**Computed transverse speed of sound and longitudinal speed of sound of crystals that contain sulfur**

We calculate the transverse speed of sound and longitudinal speed of sound of 9 crystals that contain sulfur with LDA, using the unnamed plane-wave code, and collect the results in the table below. We take the mean atomic mass directly from the formula, not from the calculations.

| crystal | structure | transverse speed of sound (km/s) | longitudinal speed of sound (km/s) | mean atomic mass (u) |
|---|---|---|---|---|
| InMo3S3 | P6_3/m | 2.1 | 3.637 | 71 |
| Li3PSe2S2 | Fmm2 | 2.0 | 4.152 | 34 |
| GeSn3Se2S6 | C2/m | 2.4 | 4.162 | 65 |
| GeSnSeS3 | C2/m | 2.5 | 4.286 | 61 |
| Li3PSeS3 | Cm | 2.2 | 4.635 | 28 |
| Zn5CdS6 | P3m1 | 2.7 | 5.253 | 53 |
| MnZnS2 | P4/mmm | 3.2 | 5.562 | 46 |
| MnZn3S4 | Pm-3m | 3.2 | 5.724 | 47 |
| FeRuS4 | P2/m | 4.7 | 7.907 | 48 |

FeRuS4 gives the highest longitudinal speed of sound, 7.907 km/s. At the other end, InMo3S3 gives 3.637 km/s. Sorting by longitudinal speed of sound, we find that the transverse speed of sound mostly rises along with it. A case that does not fit is the comparison of Li3PSe2S2 (longitudinal speed of sound 4.152 km/s, transverse speed of sound 2.0 km/s) with InMo3S3 (longitudinal speed of sound 3.637 km/s, transverse speed of sound 2.1 km/s), where the higher longitudinal speed of sound is accompanied by a lower transverse speed of sound. The 4 crystals that contain selenium have a mean longitudinal speed of sound of 4.309 km/s, and the others have one of 5.617 km/s.